Films that contain tellurium: band gap, electron affinity and ionisation energy

WC calculations in SIESTA supply the band gap, electron affinity and ionisation energy for the 9 films that contain tellurium of this table. All structures come from an earlier relaxation with PBE.

```
crystal,crystal structure,film,band gap (eV),electron affinity (eV),ionisation energy (eV)
ZnCdTe2(11-20),P3m1,4.5 Å,2.7,3.04,5.694
Zn5Te3Se2(11-20),R3m,6.4 Å,2.0,3.40,5.412
MgZnCdTe3(11-20),P3m1,6.8 Å,2.0,3.50,5.469
MgCd4TeS4(100),I-4m2,4.3 Å,1.8,3.41,5.236
MgCd2Te2Se(11-20),P3m1,9.1 Å,1.8,3.80,5.589
K2SiPbTe4(010),C2/m,4.2 Å,1.7,2.85,4.595
Cd3Hg2Te4Se(100),I-4m2,9.3 Å,1.1,4.11,5.170
HgTe(10-10),P3_221,17.8 Å,0.9,3.92,4.824
Ge2SnTe2S(010),Cm,6.3 Å,0.6,4.18,4.797
```

Of the crystals listed, ZnCdTe2(11-20) has the highest ionisation energy, at 5.694 eV, and K2SiPbTe4(010) the lowest, at 4.595 eV. Where the band gap is larger, the ionisation energy is usually higher as well. Zn5Te3Se2(11-20) has a larger band gap than MgCd2Te2Se(11-20) (2.0 eV against 1.8 eV). Its ionisation energy, at 5.412 eV, is nevertheless lower than the 5.589 eV of MgCd2Te2Se(11-20). Averaged over the 5 crystals that contain cadmium, the ionisation energy is 5.432 eV, against 4.907 eV for the rest.